Using r2SCAN as implemented in VASP 6.6.1, we obtain the defect formation energy and density of states near the Fermi level of 15 point defects in crystals that contain sulfur, shown in the table.

```
crystal     crystal structure                                                      defect  defect formation energy (eV)  DOS within 0.4 eV of the Fermi level (states/eV per atom)
Ni3S4                   Fd-3m                          Ni-on-S antisite, cell of 28 atoms                         1.275                                                      0.522
NiSbS                   P2_13                          S-on-Sb antisite, cell of 24 atoms                         0.585                                                      0.492
ReMoTe2S2                Imm2         S vacancy (next to 2 Mo and 1 Re), cell of 23 atoms                         3.865                                                      0.396
NbS                 NiAs type                            C interstitial, cell of 37 atoms                         2.589                                                      0.552
NbS2                        –                         Nb vacancy, sheet, cell of 35 atoms                         2.571                                                      0.561
CoS2                     Pa-3                                Co vacancy, cell of 23 atoms                         1.571                                                      0.303
Nb2PdSe3S3                  –  Nb vacancy (next to 4 S and 3 Se), sheet, cell of 26 atoms                         5.933                                                      0.188
TaBiSN2                 P-6m2                   S vacancy (6-fold site), cell of 29 atoms                         1.270                                                      0.189
ZnCuS2                  P-4m2                                Zn vacancy, cell of 31 atoms                         3.647                                                      0.636
Cr2FeS4                spinel                                Cr vacancy, cell of 27 atoms                         3.341                                                      0.270
CuS                  P6_3/mmc                   S vacancy (5-fold site), cell of 35 atoms                         3.026                                                      0.377
Hf3As2S3                P-62m                          As-on-S antisite, cell of 24 atoms                         2.260                                                      0.193
Co2NiS4                spinel                                 S vacancy, cell of 27 atoms                         2.719                                                      0.616
CuAsS                    Pnma                            S interstitial, cell of 25 atoms                         1.511                                                      0.061
SnSb2Te2S2               R-3m                         Sn-on-Te antisite, cell of 28 atoms                        -0.958                                                      0.354
```

- The highest density of states near the Fermi level belongs to the Zn vacancy in ZnCuS2, with 0.636 states/eV per atom. At the other end, the density of states near the Fermi level of the S interstitial in CuAsS is lowest, with 0.061 states/eV per atom.
- No consistent trend links the density of states near the Fermi level to the defect formation energy among the crystals listed.
- Crystals that contain nickel, 3 in number, reach a mean density of states near the Fermi level of 0.543 states/eV per atom, while the others reach 0.340 states/eV per atom.

We consider neutral defects only, and the energies assume atoms exchanged with the pure elements.